Calculated ionisation energy, band gap, mean nearest-neighbour distance and electron affinity of films that contain sulfur

The table below contains 10 films that contain sulfur, together with their ionisation energy, band gap, mean nearest-neighbour distance and electron affinity as calculated in VASP with PBEsol.

```
crystal          crystal structure                     film  ionisation energy (eV)  band gap (eV)  mean nearest-neighbour distance (Å)  electron affinity (eV)
Zn2SeS(010)                 Pmc2_1                   13.4 Å                    5.64           1.70                                2.339                     3.9
NaInS2(11-20)                 R-3m                    5.7 Å                    4.92           1.43                                2.560                     3.5
CuInS2(110)                  I-42d                    5.8 Å                    5.21           0.87                                2.273                     4.3
MgSnS2(001)                      –  10 Å, Sn at the surface                    4.28           0.62                                2.579                     3.7
Mg3TeSeS(11-20)               P3m1                    8.5 Å                    5.76           2.31                                2.499                     3.4
MgBeHgS3(11-20)               P3m1                    7.7 Å                    5.84           1.96                                2.239                     3.9
ZrSnS4(110)                   Imma                    5.1 Å                    6.00           1.16                                2.400                     4.8
PbS(11-20)                  P6_3mc                    6.2 Å                    4.96           0.92                                2.601                     4.0
Ti3S2O4(001)                     –    7 Å, S at the surface                    6.89           1.07                                2.011                     5.8
Pb2SeS(11-20)                 R-3m                    4.3 Å                    4.83           1.64                                2.727                     3.2
```

The largest mean nearest-neighbour distance in the table belongs to Pb2SeS(11-20), at 2.727 Å, and the smallest to Ti3S2O4(001), at 2.011 Å. The mean nearest-neighbour distance broadly runs against the ionisation energy: where the ionisation energy is higher, the mean nearest-neighbour distance is mostly smaller. The tendency does not hold for every pair. For Mg3TeSeS(11-20), the ionisation energy is higher than for CuInS2(110) (5.76 eV and 5.21 eV), but the mean nearest-neighbour distance is larger (2.499 Å and 2.273 Å).